Calculated minimum direct gaps of crystals of space group I-4m2

For 9 crystals of space group I-4m2, the table gives the minimum direct gaps. These are calculated values, obtained with MS2 in GPAW. The atomic positions and cell shapes come from an earlier relaxation with PBEsol. Unlike the other columns, the mean atomic mass needs no calculation of this kind, since the formula alone fixes it.

```
crystal,mean atomic mass (u),minimum direct gap (eV)
ZrHfSi2O8,37.8,5.60
YTaO4,55.6,3.29
LaTaO4,64.0,3.24
MgScS2I,52.1,2.61
Ga3AsP2,57.7,1.81
MgZn2O3,33.8,1.48
GaIn2P3,65.4,1.30
ZnCd2Te3,112.2,1.11
Y2TeSe2,92.7,0.95
```

As a rule of thumb, a larger minimum direct gap goes with a lower mean atomic mass in this table, with some exceptions. YTaO4 and MgZn2O3 go against this. Although YTaO4 has the larger minimum direct gap of the two (3.29 eV and 1.48 eV), its mean atomic mass of 55.6 u is higher than the 33.8 u of MgZn2O3. Of the crystals in the table, 4 contain oxygen. Their mean minimum direct gap is 3.40 eV, while that of the others is 1.56 eV. The minimum direct gap is largest for ZrHfSi2O8, at 5.60 eV, and smallest for Y2TeSe2, at 0.95 eV.